# Minimum direct gaps of crystals that contain sulfur

Below are 12 crystals that contain sulfur. Their minimum direct gaps were calculated with revPBE. The program was SIESTA 5.4.2. These calculations start from structures relaxed with PBEsol. The column with the mean atomic mass needs no calculation. The formula determines it.

| crystal | structure | minimum direct gap (eV) | mean atomic mass (u) |
|---|---|---|---|
| Zn4CdS5 | R3m | 1.99 | 53.42 |
| LiY3TeSeS3 | P-6 | 1.79 | 64.05 |
| MgZr2PbS6 | Pmm2 | 1.67 | 60.63 |
| NaY3TeSeS3 | P-6 | 1.54 | 65.83 |
| Zn2Be2Te2SeS | P3m1 | 1.37 | 64.38 |
| Zn4HgS5 | R3m | 1.24 | 62.24 |
| KY3TeSeS3 | P-6 | 1.21 | 67.62 |
| NaBiS2 | I4_1/amd | 0.94 | 74.02 |
| NaNbS3 | R3c | 0.81 | 42.42 |
| LiNbS3 | R3c | 0.68 | 39.21 |
| PtS | P4_2/mmc | 0.42 | 113.57 |
| NbCuS3 | R3c | 0.32 | 50.53 |

- The minimum direct gap ranges from 0.32 eV for NbCuS3 to 1.99 eV for Zn4CdS5.
- There is no clear link between the mean atomic mass and the minimum direct gap in this set.
- The series LiY3TeSeS3 1.79 eV, NaY3TeSeS3 1.54 eV, KY3TeSeS3 1.21 eV replaces one element by the next one down the group. Each step lowers the minimum direct gap.
- Averaged over the 3 crystals that contain niobium, the minimum direct gap is 0.60 eV. Averaged over the others, it is 1.35 eV.